Crystals with the rock-salt structure: lattice parameter a and density of states near the Fermi level

We calculate the lattice parameter a and density of states near the Fermi level of 9 crystals with the rock-salt structure with r2SCAN, running VASP, and collect the results in this table. The mean atomic mass column needs only the formula of each crystal, not a calculation.

```
crystal  a (Å)  DOS within 0.2 eV of the Fermi level (states/eV per atom)  mean atomic mass (u)
AuF       4.98                                                        0.8                107.98
PdO       4.49                                                        0.6                 61.21
InSe      5.86                                                        0.5                 96.90
InTe      6.23                                                        0.5                121.21
InS       5.63                                                        0.5                 73.44
HgO       4.88                                                        0.4                108.29
InAu      5.69                                                        0.3                155.89
AuBr      5.75                                                        0.3                138.44
LaSb      6.56                                                        0.1                130.34
```

- A higher mean atomic mass generally goes with a lower density of states near the Fermi level in this table.
- AuF and InS run against this tendency: AuF has the higher mean atomic mass (107.98 u against 73.44 u), yet its density of states near the Fermi level is higher (0.8 states/eV per atom against 0.5 states/eV per atom).
- AuF and HgO match closely in mean atomic mass (107.98 u against 108.29 u) and still differ clearly in density of states near the Fermi level (0.8 states/eV per atom against 0.4 states/eV per atom).